## Computed formation energy, effective hole mass and mean nearest-neighbour distance across crystals of three elements

Here we collect 15 crystals of three elements and their formation energy, effective hole mass and mean nearest-neighbour distance. Every value was calculated with r2SCAN, using VASP 6.6.1.

```
crystal                    formation energy (eV/atom)  hole mass (mₑ)  mean nearest-neighbour distance (Å)
In3AsP2 (Pmm2)                                −0.3726            0.13                               2.5728
Cd5HgTe6 (P31m)                               −0.4971            0.20                               2.8397
B3AsP2 (P3m1)                                 −0.3458            0.25                               1.9726
B2PN (Pmc2_1)                                 −0.4336            0.30                               1.6977
Mg3Hg2Te5 (I-4m2)                             −0.7037            0.32                               2.8103
BaLiH3 (cubic perovskite)                     −0.6289            0.39                               2.1607
Sc5InN6 (Cm)                                  −1.7375            0.46                               2.1483
Ba3Se2S (Immm)                                −2.3984            0.56                               3.2607
SiCN2 (Pmn2_1)                                −0.1129            0.59                               1.5385
Ba3SeS2 (P-3m1)                               −2.4147            0.68                               3.2361
Na3NbS4 (I-43m)                               −1.3026            0.86                               2.5235
Pb2SbCl (P3m1)                                −0.4926            0.99                               3.0300
CaZn3O4 (R3m)                                 −1.9194            1.08                               1.9926
HfWO5 (C2/m)                                  −2.9504            2.19                               1.8899
Sr2MnO4 (I4/mmm)                              −2.8052            2.24                               2.0836
```

On the whole, the formation energy and the effective hole mass move in opposite directions: a higher formation energy tends to come with a smaller effective hole mass. SiCN2 and Cd5HgTe6 go the other way. Although the formation energy of SiCN2 (−0.1129 eV/atom) is higher than that of Cd5HgTe6 (−0.4971 eV/atom), the effective hole mass of SiCN2 (0.59 mₑ) is larger than that of Cd5HgTe6 (0.20 mₑ).